The calculations used PBE+D3(BJ) as implemented in CP2K 2026.2. They were carried out for 8 crystals of space group P-4m2 that contain phosphorus. The table gives the resulting lattice parameter a and density.

```
crystal	a (Å)	density (g/cm³)
In4SbAsP2	4.336	5.2
In4As3P	4.297	5.3
In2AsP	4.257	5.1
Ga2SbP	4.100	4.9
Ga4As3P	3.986	5.0
Ga2AsP	3.940	4.7
AlBP2	3.464	2.7
AlPN2	3.347	3.3
```

The density and the lattice parameter a tend to rise together. This holds for most, though not necessarily all, entries. In4As3P and In4SbAsP2 go against this tendency. In4As3P has the higher density, 5.3 g/cm³ against 5.2 g/cm³. Yet its lattice parameter a is smaller, 4.297 Å against 4.336 Å. The 5 crystals that contain arsenic have a mean density of 5.1 g/cm³. The others have a mean of 3.6 g/cm³. In4As3P has the highest density of the table, 5.3 g/cm³. AlBP2 has the lowest, 2.7 g/cm³.